## Crystals that contain titanium: calculated formation energy, mean nearest-neighbour distance and density

This table collects LDA results for the formation energy, mean nearest-neighbour distance and density of 10 crystals that contain titanium. I performed the calculations with SIESTA. The column of mean atomic masses reflects only the composition given by each formula, not the calculations.

| crystal | structure | mean atomic mass (u) | formation energy (eV/atom) | mean nearest-neighbour distance (Å) | density (g/cm³) |
|---|---|---|---|---|---|
| TiTaC2 | P2/m | 63.2 | −0.92 | 2.151 | 10.23 |
| Ti3Al2W3C4 | P3m1 | 66.4 | −0.60 | 2.205 | 9.33 |
| TiIrSi2 | Pmc2_1 | 74.1 | −0.62 | 2.379 | 9.00 |
| PbTiO3 | cubic perovskite | 60.6 | −2.76 | 2.109 | 8.52 |
| ZrTi2Pb3O9 | Cmmm | 63.5 | −2.75 | 2.085 | 8.39 |
| ZrHf2Ti3Al2Ni | Pm | 78.3 | −0.29 | 2.633 | 7.63 |
| TiPdSiGe | Pmn2_1 | 63.8 | −0.50 | 2.522 | 7.28 |
| HfTi3Si3Ge | Pm | 59.9 | −0.82 | 2.500 | 6.60 |
| ZrTiNi2Si4 | Pm | 46.1 | −0.67 | 2.407 | 5.81 |
| TiZnBr6 | R-3 | 74.1 | −1.35 | 2.498 | 5.09 |

A higher formation energy mostly goes along with a larger mean nearest-neighbour distance in this set. An exception: Ti3Al2W3C4 has a higher formation energy than HfTi3Si3Ge (−0.60 eV/atom against −0.82 eV/atom), yet its mean nearest-neighbour distance of 2.205 Å is smaller than the 2.500 Å of HfTi3Si3Ge. The mean nearest-neighbour distance ranges from 2.085 Å for ZrTi2Pb3O9 to 2.633 Å for ZrHf2Ti3Al2Ni. LDA usually gives volumes slightly smaller than measured, and hence densities slightly too high.